**Results for films with (110) faces: density of states near the Fermi level, work function and mean nearest-neighbour distance**

The following table contains calculated values of the density of states near the Fermi level, work function and mean nearest-neighbour distance for 8 films with (110) faces. The calculations were performed in GPAW with PBEsol.

| crystal | crystal structure | film | DOS within 0.2 eV of the Fermi level (states/eV per atom) | work function (eV) | mean nearest-neighbour distance (Å) |
|---|---|---|---|---|---|
| CoSi2(110) | – | 9 Å, Si at the surface | 0.5 | 4.9 | 2.292 |
| CoSi(110) | CsCl type | 9.7 Å | 0.6 | 4.9 | 2.332 |
| NiRu(110) | P4/mmm | 10.9 Å | 1.5 | 5.0 | 2.505 |
| TiTaSi2Ge2(110) | F222 | 8.5 Å | 0.6 | 4.3 | 2.540 |
| TaAlRu2(110) | P4/mmm | 4.4 Å | 0.9 | 4.7 | 2.557 |
| AlPd(110) | CsCl type | 10.8 Å | 0.3 | 4.8 | 2.584 |
| LiSc2Pt(110) | Heusler | 6.9 Å | 1.2 | 3.5 | 2.771 |
| NaBi(110) | P4/mmm | 12.0 Å | 0.5 | 3.6 | 3.326 |

- The largest mean nearest-neighbour distance in the table belongs to NaBi(110) (3.326 Å). The smallest belongs to CoSi2(110) (2.292 Å).
- The mean nearest-neighbour distance tends to decrease as the work function increases. Crystals whose work function is larger mostly show a smaller mean nearest-neighbour distance.
- The tendency is not followed by AlPd(110) and TiTaSi2Ge2(110). Here AlPd(110) has the larger work function, 4.8 eV compared with 4.3 eV, while its mean nearest-neighbour distance of 2.584 Å is larger than the value of 2.540 Å for TiTaSi2Ge2(110).